# Computed mean nearest-neighbour distance and density for a set of crystals of two elements

For 14 crystals of two elements, the mean nearest-neighbour distance and density were calculated with r2SCAN using GPAW 26.7.0, and the results are collected in the table below. The calculations do not produce the mean atomic mass, which is determined by the formula of each crystal.

| crystal | structure | mean nearest-neighbour distance (Å) | density (g/cm³) | mean atomic mass (u) |
|---|---|---|---|---|
| SiO2 | fluorite | 1.9681 | 4.251 | 20.03 |
| Mo2N | rutile | 2.0125 | 9.226 | 68.64 |
| NbC | zinc blende | 2.0886 | 6.210 | 52.46 |
| Ru3Si2 | P-6m2 | 2.4217 | 8.145 | 71.88 |
| OsAs2 | Pnnm | 2.4518 | 11.073 | 113.36 |
| Ag2O | antifluorite | 2.4736 | 8.257 | 77.25 |
| InCu2 | C2/m | 2.5707 | 8.926 | 80.64 |
| Au8S | F-43m | 2.6179 | 14.743 | 178.65 |
| HfPt | Cmcm | 2.7384 | 16.593 | 186.79 |
| NbW3 | Cmmm | 2.7391 | 16.330 | 161.11 |
| Cd7Pd3 | Im-3m | 2.7596 | 8.827 | 110.61 |
| BaPt5 | P6/mmm | 2.7869 | 15.746 | 185.46 |
| RbBr | rock salt | 3.4624 | 3.308 | 82.69 |
| Ba2Si | antifluorite | 3.4739 | 3.894 | 100.92 |

At 3.4739 Å, the mean nearest-neighbour distance of Ba2Si is the largest in the set. At the other end, SiO2 has a mean nearest-neighbour distance of 1.9681 Å. There is a broad tendency for a higher mean atomic mass to go with a larger mean nearest-neighbour distance. For Au8S and RbBr the pattern is reversed: Au8S has the higher mean atomic mass (178.65 u vs 82.69 u) but the smaller mean nearest-neighbour distance (2.6179 Å vs 3.4624 Å).